**On the band gap, ionisation energy and electron affinity of films that contain aluminium**

In the table that follows, 9 films that contain aluminium are listed together with their band gap, ionisation energy and electron affinity. These values were not measured but calculated, with PBE+D4 in CP2K. The crystal structures had been relaxed beforehand with PBEsol.

| crystal | crystal structure | film | band gap (eV) | ionisation energy (eV) | electron affinity (eV) |
|---|---|---|---|---|---|
| AlN(001) | rock salt | 16.2 Å | 3.58 | 4.8 | 1.250 |
| GaAl3N4(11-20) | P3m1 | 6.3 Å | 2.58 | 5.9 | 3.301 |
| GaAlN2(11-20) | P3m1 | 9.4 Å | 2.37 | 5.8 | 3.439 |
| Al5As3P2(100) | Imm2 | 7.9 Å | 1.30 | 5.6 | 4.341 |
| AlGaPN(11-20) | P3m1 | 7.0 Å | 1.15 | 5.4 | 4.267 |
| InAlN2(11-20) | P3m1 | 9.9 Å | 1.09 | 5.3 | 4.220 |
| AlGa4As5(100) | I-4 | 13.5 Å | 0.84 | 4.9 | 4.068 |
| Al2In3As4N(010) | R3m | 8.1 Å | 0.81 | 5.2 | 4.360 |
| AlSb(110) | zinc blende | 17.4 Å | 0.66 | 4.9 | 4.262 |

As a tendency, the band gap decreased across the table as the electron affinity increased. One exception was Al5As3P2(100): its electron affinity was larger than that of AlGa4As5(100) (4.341 eV against 4.068 eV), yet its band gap, 1.30 eV, was larger than the 0.84 eV of AlGa4As5(100).